### Calculated densities for crystals that contain carbon

Below are densities for 7 crystals that contain carbon. The values come from OFR2 calculations run in VASP 6.6.1. Unlike the other columns, the mean atomic mass needs no calculation. The formula fixes it.

```
crystal            mean atomic mass (u)  density (g/cm³)
Nb2CN (Imm2)                       53.0              7.9
Hf4CN3 (I4/mmm)                    96.0             13.7
Mo3PC2 (R32)                       57.1              8.1
Mo2C (CdI2 type)                   68.0              9.1
Y2C3N6 (C2/m)                      27.1              3.6
Si2GeC (P-4m2)                     35.2              3.9
Hf2PbC (P6_3/mmc)                 144.0             13.6
```

Mostly, the density is higher in crystals whose mean atomic mass is higher. Against the trend, Hf2PbC has a higher mean atomic mass than Hf4CN3, 144.0 u against 96.0 u, and a density that is lower, 13.6 g/cm³ against 13.7 g/cm³. 13.7 g/cm³ for Hf4CN3 is the highest density listed. The lowest is 3.6 g/cm³, for Y2C3N6.